## Point defects in crystals that contain titanium: maximum atomic spin moment and maximum gap near the Fermi level

In this exercise we look at 13 point defects in crystals that contain titanium. Their maximum atomic spin moment and maximum gap near the Fermi level were calculated with PBE, using VASP, and are listed in the table. The crystal structures were relaxed beforehand with PBEsol, a different method from the one used for these values.

| crystal | crystal structure | defect | max. spin moment of an atom (μB) | max. gap near the Fermi level (eV) |
|---|---|---|---|---|
| ZrTiO4 | I-4m2 | Bi-doped, −1% biaxial strain in the (001) plane, cell of 30 atoms | 0.2 | 1.3 |
| HfTiO4 | Pmn2_1 | Sb-doped, cell of 24 atoms | 0.2 | 2.0 |
| PbTiO3 | Pmm2 | P-doped, +0.75% biaxial strain in the (100) plane, cell of 30 atoms | 0.2 | 0.8 |
| Sc2Ti2O7 | C2/m | 16.7% Pb | 0.2 | 2.0 |
| Hf3TiO8 | P-43m | Ta-doped, cell of 48 atoms | 0.3 | 3.5 |
| ZrHf2TiO8 | P-42m | Ta-doped, cell of 48 atoms | 0.4 | 3.2 |
| TiSiO4 | P2 | Nb-doped, cell of 36 atoms | 0.4 | 3.7 |
| HfTi3O8 | Cmmm | 6.25% N | 0.5 | 1.5 |
| SrTiO3 | P4/mmm | 16.7% N, +1% biaxial strain in the (001) plane | 0.5 | 0.7 |
| Zr3TiO8 | I-42m | Zr vacancy (8-fold site), cell of 23 atoms | 0.5 | 2.8 |
| TiO2 | Pbcn | Ti vacancy, cell of 23 atoms | 0.6 | 2.1 |
| TiSi2O6 | C222 | Ta-doped, cell of 36 atoms | 0.6 | 3.3 |
| Ba2ZrTiO6 | Fm-3m | V-doped, cell of 40 atoms | 0.8 | 1.9 |

For the maximum gap near the Fermi level, the extremes are Nb-doped TiSiO4 at 3.7 eV and SrTiO3 with 16.7% N at 0.7 eV. Comparing the maximum atomic spin moment with the maximum gap near the Fermi level does not reveal any clear pattern here.